# Crystals of space group P2_1/c that contain oxygen and their calculated effective hole mass, band gap and maximum zone-centre phonon frequency without LO shift

I used the unnamed code with PBEsol to calculate the effective hole mass, band gap and maximum zone-centre phonon frequency without LO shift of 9 crystals of space group P2_1/c that contain oxygen, and the table lists the results.

\begin{tabular}{lrrr}
\hline
crystal & hole mass (mₑ) & band gap (eV) & max. phonon at Γ, no LO shift (cm⁻¹) \\
\hline
CO2 & 1.735 & 6.280 & 1409.5 \\
TiSiO4 & 1.694 & 1.488 & 846.3 \\
ScAl2InO6 & 1.463 & 2.564 & 777.1 \\
LaScAl2O6 & 1.441 & 3.483 & 865.0 \\
YScAl2O6 & 1.159 & 3.265 & 814.0 \\
La2ScInO6 & 1.154 & 4.205 & 628.5 \\
La2ScGaO6 & 1.151 & 4.287 & 673.4 \\
LuScAl2O6 & 1.051 & 3.078 & 800.4 \\
TiSnPb2O6 & 0.725 & 1.526 & 746.0 \\
\hline
\end{tabular}

CO2 has the highest maximum zone-centre phonon frequency without LO shift in the table, at 1409.5 cm⁻¹, while La2ScInO6 has the lowest, at 628.5 cm⁻¹. The table shows a general trend of larger effective hole masses in crystals with higher maximum zone-centre phonon frequencies without LO shift.

YScAl2O6 does not fit this tendency: its maximum zone-centre phonon frequency without LO shift is higher than that of ScAl2InO6 (814.0 cm⁻¹ against 777.1 cm⁻¹), yet its effective hole mass is smaller (1.159 mₑ against 1.463 mₑ). Averaged over the 6 crystals that contain scandium, the maximum zone-centre phonon frequency without LO shift is 759.7 cm⁻¹. For the rest of the table, the mean is 1000.6 cm⁻¹.